Below are density and mean nearest-neighbour distance for 10 crystals of space group P4/mmm. They come from calculations with revPBE, carried out in SIESTA. The mean atomic mass needs no calculation, since it follows from the formula of each crystal.

| crystal | density (g/cm³) | mean nearest-neighbour distance (Å) | mean atomic mass (u) |
|---|---|---|---|
| BaCaNb2O6 | 5.54 | 2.2012 | 45.9 |
| Al2RhRu | 7.81 | 2.6019 | 64.5 |
| TiAlBi2O6 | 8.13 | 2.0909 | 58.9 |
| InCu6Sn | 8.45 | 2.7630 | 76.9 |
| CaMgF4 | 3.05 | 2.2833 | 23.4 |
| FeNi | 8.15 | 2.5455 | 57.3 |
| TiNiSi2 | 5.17 | 2.6164 | 40.7 |
| InAg6Sn | 9.13 | 3.0229 | 110.1 |
| InNi6Sn | 9.00 | 2.6645 | 73.2 |
| CuIr | 15.50 | 2.6789 | 127.9 |

Of all entries, InAg6Sn shows the largest mean nearest-neighbour distance (3.0229 Å) and TiAlBi2O6 the smallest (2.0909 Å). Broadly, a higher mean atomic mass comes with a larger mean nearest-neighbour distance in this table, although the pattern is not strict. TiAlBi2O6 and TiNiSi2 go against this tendency. TiAlBi2O6 has the higher mean atomic mass (58.9 u against 40.7 u), yet its mean nearest-neighbour distance is smaller (2.0909 Å against 2.6164 Å). The densities are likely slightly too low, since revPBE usually gives volumes slightly larger than measured.